## Calculated mean nearest-neighbour distance and density for crystals that contain nitrogen

Values of mean nearest-neighbour distance and density for 8 crystals that contain nitrogen follow. They were calculated with CHGNet 0.3.0 in the chgnet package. The mean atomic mass requires no calculation, only the formula.

| crystal | structure | mean nearest-neighbour distance (Å) | mean atomic mass (u) | density (g/cm³) |
|---|---|---|---|---|
| WBrN | Cmmm | 2.22 | 93 | 8.8 |
| NbCrN | P4/nmm | 2.09 | 53 | 7.7 |
| AlIn2N3 | Immm | 2.17 | 50 | 7.1 |
| Y4Sc2GaInN8 | Cm | 2.29 | 46 | 5.8 |
| ZrTi2N3 | C2/m | 2.14 | 38 | 6.0 |
| GaAlN2 | Cm | 1.92 | 31 | 4.6 |
| SiC2N4 | Pn-3m | 1.28 | 15 | 1.2 |
| AlB5N6 | R3 | 1.60 | 14 | 3.4 |

The mean nearest-neighbour distance is largest for Y4Sc2GaInN8 (2.29 Å) and smallest for SiC2N4 (1.28 Å). Mean atomic mass and mean nearest-neighbour distance tend to rise together. NbCrN is an exception: its mean atomic mass is higher than that of Y4Sc2GaInN8 (53 u against 46 u), yet its mean nearest-neighbour distance is smaller (2.09 Å against 2.29 Å).